For 9 crystals that contain tin I calculated the longitudinal speed of sound, transverse speed of sound and mean nearest-neighbour distance with PET-MAD-S 1.6, running the calculations in UPET. The results are in the table that follows.

\begin{tabular}{lrrr}
\hline
crystal & longitudinal speed of sound (km/s) & transverse speed of sound (km/s) & mean nearest-neighbour distance (Å) \\
\hline
PtSnS4 (Imma) & 3.98 & 2.316 & 2.4307 \\
Mg3Sn (P6\_3/mmc) & 4.41 & 2.170 & 3.1445 \\
CaCuAuSn2 (P2/m) & 3.50 & 1.627 & 2.7620 \\
Cu3AuSn4 (C2/m) & 3.65 & 1.753 & 2.5998 \\
Cu12Sn3Sb (Fmm2) & 4.15 & 2.002 & 2.6153 \\
SnPbC2 (P3m1) & 4.74 & 2.929 & 2.2186 \\
Nb6SnPb (Pm-3) & 4.73 & 2.447 & 2.7244 \\
AuPtSn8 (C222) & 3.05 & 1.567 & 2.8201 \\
Si5Sn (P2\_1/m) & 6.57 & 3.790 & 2.3859 \\
\hline
\end{tabular}

A larger mean nearest-neighbour distance usually goes with a lower transverse speed of sound here. Mg3Sn and CaCuAuSn2 go against this: with 3.1445 Å against 2.7620 Å, Mg3Sn has the larger mean nearest-neighbour distance, while its transverse speed of sound (2.170 km/s) is higher than that of CaCuAuSn2 (1.627 km/s). Another case I want to point out involves Nb6SnPb and Cu3AuSn4. I obtain a mean nearest-neighbour distance of 2.7244 Å for Nb6SnPb and 2.5998 Å for Cu3AuSn4, so Nb6SnPb has the larger mean nearest-neighbour distance. The transverse speed of sound of Nb6SnPb, however, is higher, with 2.447 km/s for Nb6SnPb against 1.753 km/s for Cu3AuSn4.